## Calculated values of elastic constant C13 and maximum zone-centre phonon frequency without LO shift for crystals of space group P3m1

For 11 crystals of space group P3m1, we calculated the elastic constant C13 and maximum zone-centre phonon frequency without LO shift with PET-OMat-S, using UPET. The results are given below. The mean atomic mass is not a calculated result but follows directly from the chemical formula.

| crystal | C13 (GPa) | max. phonon at Γ, no LO shift (cm⁻¹) | mean atomic mass (u) |
|---|---|---|---|
| HfTiMoN3 | 233.56 | 522 | 61 |
| TaNbN2 | 197.02 | 665 | 75 |
| TaNbVC3 | 182.11 | 633 | 60 |
| Co6Pt2SiGe3 | 119.38 | 349 | 82 |
| Ti2SiCN2 | 115.93 | 748 | 27 |
| Ni5Pd3Si2Ge2 | 115.23 | 349 | 68 |
| MgTiN2 | 66.90 | 679 | 25 |
| Ge6SnPb | 36.39 | 268 | 95 |
| CdHgS2 | 35.49 | 274 | 94 |
| ZnCd2Hg3Te6 | 20.09 | 168 | 138 |
| In3Bi2P | 18.02 | 267 | 132 |

The elastic constant C13 is highest for HfTiMoN3 (233.56 GPa) and lowest for In3Bi2P (18.02 GPa). The maximum zone-centre phonon frequency without LO shift mostly increases together with the elastic constant C13. The trend does not hold for HfTiMoN3 and Ti2SiCN2. Although the elastic constant C13 of HfTiMoN3 is higher (233.56 GPa compared with 115.93 GPa), its maximum zone-centre phonon frequency without LO shift is lower, at 522 cm⁻¹ against 748 cm⁻¹. The mean elastic constant C13 is 153.35 GPa among the 4 crystals that contain nitrogen and 75.24 GPa among the rest. Ti2SiCN2 and Ni5Pd3Si2Ge2 have nearly the same elastic constant C13 (115.93 GPa and 115.23 GPa) but clearly different values of the maximum zone-centre phonon frequency without LO shift (748 cm⁻¹ and 349 cm⁻¹).